### The volume per atom, maximum zone-centre phonon frequency without LO shift, density and minimum direct gap of crystals of two elements from calculation

Each of the 14 crystals of two elements in the table has been treated with LDA in SIESTA 5.4.2, and the volume per atom, maximum zone-centre phonon frequency without LO shift, density and minimum direct gap given there are the results of these calculations.

| crystal | volume per atom (Å³) | max. phonon at Γ, no LO shift (cm⁻¹) | density (g/cm³) | minimum direct gap (eV) |
|---|---|---|---|---|
| SrSe2 (I4/mmm) | 27.01 | 241.99 | 5.03 | 0.317 |
| NaCl (rock salt) | 20.63 | 194.75 | 2.35 | 5.163 |
| CuI (P4/nmm) | 24.44 | 182.09 | 6.47 | 1.746 |
| HfSe2 (CdI2 type) | 23.34 | 219.91 | 7.98 | 1.256 |
| GeO2 (CdI2 type) | 10.56 | 601.11 | 5.48 | 2.889 |
| Bi2O3 (Fd-3m) | 16.85 | 585.10 | 9.18 | 2.309 |
| Ta2O5 (Cmmm) | 13.41 | 891.59 | 7.81 | 2.698 |
| CdTe (P6_422) | 29.83 | 181.21 | 6.68 | 0.292 |
| CuCl (wurtzite) | 18.10 | 291.35 | 4.54 | 1.051 |
| InS (R3m) | 25.00 | 301.04 | 4.88 | 0.653 |
| WS2 (P6_3/mmc) | 16.95 | 443.17 | 8.10 | 1.917 |
| ZnF2 (rutile) | 11.10 | 545.72 | 5.16 | 3.883 |
| Na2O (antifluorite) | 13.31 | 304.15 | 2.58 | 2.144 |
| HfO2 (P4_2/nmc) | 10.54 | 692.66 | 11.05 | 4.632 |

A larger minimum direct gap generally goes along with a smaller volume per atom in this table. The tendency is not without exceptions. Thus NaCl has a larger minimum direct gap than Na2O (5.163 eV against 2.144 eV), yet its volume per atom is larger: 20.63 Å³ compared with 13.31 Å³. The minimum direct gap ranges from 0.292 eV for CdTe to 5.163 eV for NaCl.